Calculated minimum direct gap, mean nearest-neighbour distance and electron affinity of films that contain zinc

Below are calculated minimum direct gap, mean nearest-neighbour distance and electron affinity for 12 films that contain zinc. The values come from LDA calculations run in SIESTA.

\begin{tabular}{lrrrrr}
\hline
crystal & crystal structure & film & minimum direct gap (eV) & mean nearest-neighbour distance (Å) & electron affinity (eV) \\
\hline
MgZnO2(010) & Cm & 4.9 Å & 2.287 & 1.8947 & 3.39 \\
ZnO(10-10) & wurtzite & 5.6 Å & 1.534 & 1.8679 & 4.75 \\
Zn3Cd2F10(001) & – & 8 Å, Cd at the surface & 3.151 & 2.0055 & 3.68 \\
ZnHg2Te2Se(100) & Imm2 & 6.6 Å & 1.016 & 2.6158 & 4.25 \\
ZnF2(001) & rutile & 6.3 Å & 4.431 & 1.9052 & 3.89 \\
ZnSnN2(11-20) & R3m & 5.1 Å & 0.197 & 1.9544 & 5.19 \\
Zn2SeS(11-20) & P3m1 & 7.8 Å & 2.642 & 2.3075 & 3.67 \\
SrZnTe2(110) & – & 9 Å, Zn at the surface & 0.201 & 2.8995 & 5.62 \\
ZnTe(110) & zinc blende & 8.7 Å & 2.079 & 2.5864 & 3.27 \\
MgZnSeS(11-20) & P3m1 & 4.0 Å & 3.349 & 2.3245 & 3.17 \\
Mg2ZnCdO4(001) & – & 12 Å, Cd at the surface & 0.770 & 2.0912 & 4.12 \\
MgZnSe2(10-10) & P6\_3mc & 10.8 Å & 1.794 & 2.4331 & 4.06 \\
\hline
\end{tabular}

Electron affinity and minimum direct gap mostly move in opposite directions in this set. The trend does not hold for ZnF2(001) compared with ZnTe(110). With an electron affinity of 3.89 eV against 3.27 eV, ZnF2(001) still has the larger minimum direct gap, 4.431 eV against 2.079 eV. ZnF2(001) has the largest minimum direct gap in the table (4.431 eV), and ZnSnN2(11-20) has the smallest minimum direct gap (0.197 eV).